### Calculated volumes per atom for crystals of four elements

For this exercise we calculated the volumes per atom of 14 crystals of four elements with PBEsol, using SIESTA 5.4.2, and collected the results in the table. The mean atomic mass is included for comparison. It is taken from the formula and does not depend on the calculations.

```
crystal     structure  mean atomic mass (u)  volume per atom (Å³)
Hg4TeSeS2         R3m                 134.1                  28.7
ReSnTe2S2        Imm2                 104.0                  27.7
Au4PIO4          C2/m                 101.0                  17.1
SiSnPb2P4         I-4                  85.6                  24.1
AlGaBSb3         Imm2                  78.8                  25.4
NbW3Si7Ge        I4mm                  76.1                  13.8
CaZn2SbAs        P3m1                  73.5                  22.7
LaTaSn2O6        C2/m                  65.3                  15.4
AlCu2BSe4         I-4                  60.1                  19.4
Ti4CdP4S       I4/mmm                  46.0                  18.5
La2MgSiO6         R-3                  42.6                  11.0
Si6Ge2PbC5        R3m                  41.5                  14.5
TiRuGe2O8        Imm2                  35.2                  10.1
Al2B4P3N3          Cm                  19.3                  13.0
```

The volume per atom ranges from 10.1 Å³ for TiRuGe2O8 to 28.7 Å³ for Hg4TeSeS2. Crystals with a larger volume per atom mostly have a higher mean atomic mass as well, although this is a tendency rather than a strict rule.

The tendency does not hold for Ti4CdP4S and NbW3Si7Ge. The volume per atom of Ti4CdP4S is larger, 18.5 Å³ against 13.8 Å³, but its mean atomic mass, 46.0 u, is lower than that of NbW3Si7Ge, 76.1 u. Among the crystals that contain sulfur, 3 in number, the volume per atom averages 25.0 Å³. The other crystals average 17.0 Å³.